# The volume per atom, band gap, formation energy and density of crystals that contain scandium

For 11 crystals that contain scandium, the volume per atom, band gap, formation energy and density were computed with r2SCAN in VASP 6.6.1, and the results appear in the table.

```
crystal    structure  volume per atom (Å³)  band gap (eV)  formation energy (eV/atom)  density (g/cm³)
Sc4ZnCdO8      F-43m                 12.57            3.6                       -3.17              4.6
Sc3Ga5N8        P3m1                 12.59            2.4                       -1.07              4.9
ScIn2N3       Cmc2_1                 15.24            1.9                       -0.72              5.8
ScIn3N4           Pm                 15.35            1.0                       -0.57              6.0
YSc2In2N5       Amm2                 12.67            1.0                       -1.21              6.3
YSc4AlN6        C2/m                 11.55            0.6                       -1.94              4.5
YSc5N6          Cmmm                 12.05            0.4                       -2.14              4.6
Sc4In2BN7       I4mm                 11.37            0.0                       -0.98              5.4
ScTaInAs        Pmmn                 20.96            0.0                       -0.37              8.2
ScRu2       P6_3/mmc                 16.20            0.0                       -0.42              8.4
ScCr2CuS4     P4/mmm                 16.67            0.0                       -0.76              4.2
```

No crystal in the table exceeded the volume per atom of ScTaInAs, which came to 20.96 Å³, and none fell below the 11.37 Å³ of Sc4In2BN7. Where the volume per atom was larger, the formation energy was usually higher too. One exception was Sc4ZnCdO8 compared with Sc4In2BN7. Its volume per atom was larger, at 12.57 Å³ versus 11.37 Å³, but its formation energy, at -3.17 eV/atom, was lower than the -0.98 eV/atom of Sc4In2BN7. The 7 crystals that contain nitrogen had a mean volume per atom of 12.97 Å³, the rest one of 16.60 Å³. Although the volume per atom of Sc4ZnCdO8 (12.57 Å³) was close to that of YSc2In2N5 (12.67 Å³), their formation energies differed markedly, at -3.17 eV/atom and -1.21 eV/atom.